Point defects in crystals that contain aluminium: maximum gap near the Fermi level and outward shift of the neighbours

For 13 point defects in crystals that contain aluminium I computed the maximum gap near the Fermi level and outward shift of the neighbours with r2SCAN in VASP, and the results are collected in the table below.

\begin{tabular}{lrrrr}
\hline
crystal & crystal structure & defect & max. gap near the Fermi level (eV) & mean outward shift of neighbours (Å) \\
\hline
LaYAl2O6 & Imm2 & Al-on-Y antisite, cell of 40 atoms & 4.89 & -0.304 \\
Al2InB5N8 & I-4m2 & Al-on-B antisite (4-fold site), cell of 32 atoms & 3.68 & 0.184 \\
AlGaIn2O6 & Cm & O vacancy (site 2 of 6), cell of 29 atoms & 2.04 & 0.744 \\
AlIn3P4 & P-43m & P vacancy, cell of 31 atoms & 1.33 & -0.146 \\
Al4SbP3 & Cm & Al vacancy (site 4 of 4), cell of 31 atoms & 1.08 & 0.009 \\
Al3Sb2P & Imm2 & Sb vacancy, cell of 29 atoms & 0.76 & -0.233 \\
AlGa2Sb3 & Imm2 & Ga-on-Al antisite, cell of 30 atoms & 0.76 & -0.012 \\
YScAlN3 & Cm & N vacancy (next to 3 Al, 2 Sc and 1 Y), cell of 23 atoms & 0.59 & 0.081 \\
AlAs & zinc blende & Al-on-As antisite, cell of 54 atoms & 0.57 & 0.096 \\
Al3Ga2As5 & R3m & As-on-Ga antisite (site 2 of 2), cell of 30 atoms & 0.51 & 0.139 \\
InAlN2 & P3m1 & In vacancy, cell of 35 atoms & 0.44 & 0.040 \\
AlGaInSb3 & P3m1 & Al-on-Ga antisite, cell of 24 atoms & 0.37 & 0.007 \\
AlGa3In4N8 & P3m1 & In-on-Ga antisite (site 3 of 3), cell of 48 atoms & 0.30 & 0.158 \\
\hline
\end{tabular}

There is no obvious connection between the outward shift of the neighbours and the maximum gap near the Fermi level across these crystals. For the 5 crystals that contain gallium, the mean outward shift of the neighbours is 0.207 Å. The rest of the table averages -0.034 Å.